# Computed effective hole mass, band gap and formation energy in crystals that contain silicon

I ran PBE calculations in Quantum ESPRESSO 7.5 for 6 crystals that contain silicon, and the table gives the resulting effective hole mass, band gap and formation energy.

| crystal | hole mass (mₑ) | band gap (eV) | formation energy (eV/atom) |
|---|---|---|---|
| SiGeSn2O8 (Cmm2) | 1.6 | 1.181 | -1.78 |
| HfSi2GeO8 (Pm) | 1.7 | 2.009 | -2.46 |
| WSi2PbO8 (Pm) | 0.8 | 0.533 | -1.99 |
| Ti2Si3C5 (R3m) | 0.7 | 1.008 | -0.19 |
| HfSi2SnO8 (P1) | 1.8 | 3.372 | -2.52 |
| SiGe2SnO8 (P3) | 2.8 | 2.967 | -1.75 |

The smallest effective hole mass belonged to Ti2Si3C5 (0.7 mₑ) and the largest effective hole mass to SiGe2SnO8 (2.8 mₑ). Crystals with a larger effective hole mass mostly had a larger band gap as well. This did not hold for WSi2PbO8 compared with Ti2Si3C5. With a larger effective hole mass of 0.8 mₑ against 0.7 mₑ, WSi2PbO8 still had a smaller band gap, 0.533 eV against 1.008 eV. The 3 crystals that contain tin had a mean effective hole mass of 2.1 mₑ, against 1.1 mₑ for the rest.